**Defect formation energy and outward shift of the neighbours calculated for silicon vacancies**

The table below gives the defect formation energy and outward shift of the neighbours for 13 silicon vacancies. All values were obtained from SevenNet-l3i5 calculations carried out in SevenNet.

| crystal | crystal structure | defect | defect formation energy (eV) | mean outward shift of neighbours (Å) |
|---|---|---|---|---|
| CoNi4Si10 | Immm | Si vacancy (next to 1 Co and 3 Ni), cell of 29 atoms | 0.747 | 0.038 |
| Si3N4 | P6_3/m | Si vacancy, cell of 27 atoms | 10.935 | 0.174 |
| Si2GeN4 | P2_1/m | Si vacancy (site 2 of 2), cell of 41 atoms | 11.217 | 0.132 |
| Si7Ge5 | Cm | Si vacancy (site 2 of 7), cell of 35 atoms | 2.072 | -0.258 |
| ZrTi3Si8 | Cm | Si vacancy (site 1 of 6), cell of 23 atoms | 1.035 | -0.052 |
| OsSi | P2_13 | Si vacancy, cell of 31 atoms | 1.446 | 0.089 |
| NiPdSi2 | Pmn2_1 | Si vacancy (site 1 of 2), cell of 31 atoms | 0.945 | -0.018 |
| Si3GeO8 | C2/m | Si vacancy (site 2 of 2), cell of 35 atoms | 13.849 | 0.129 |
| SiGeO4 | C222_1 | Si vacancy, cell of 23 atoms | 14.765 | -0.223 |
| SiGe | Cm | Si vacancy (next to 1 Ge and 3 Si), cell of 35 atoms | 1.722 | -0.546 |
| TiCoNiSi6 | P3m1 | Si vacancy (next to 1 Co, 3 Ni and 6 Si), cell of 35 atoms | 1.559 | -0.028 |
| PtSi | Pnma | Si vacancy, −2% biaxial strain in the (001) plane, cell of 31 atoms | -0.719 | -0.015 |
| Si4SnC5 | Cm | Si vacancy (site 4 of 4), cell of 29 atoms | 7.037 | 0.207 |

The highest defect formation energy in the table belongs to the Si vacancy in SiGeO4 (14.765 eV) and the lowest defect formation energy to the Si vacancy in PtSi (-0.719 eV). The defect formation energy does not follow the outward shift of the neighbours in any clear way across the table. Defect energies are reported for neutral defects, taking the pure elements as the source and sink of exchanged atoms.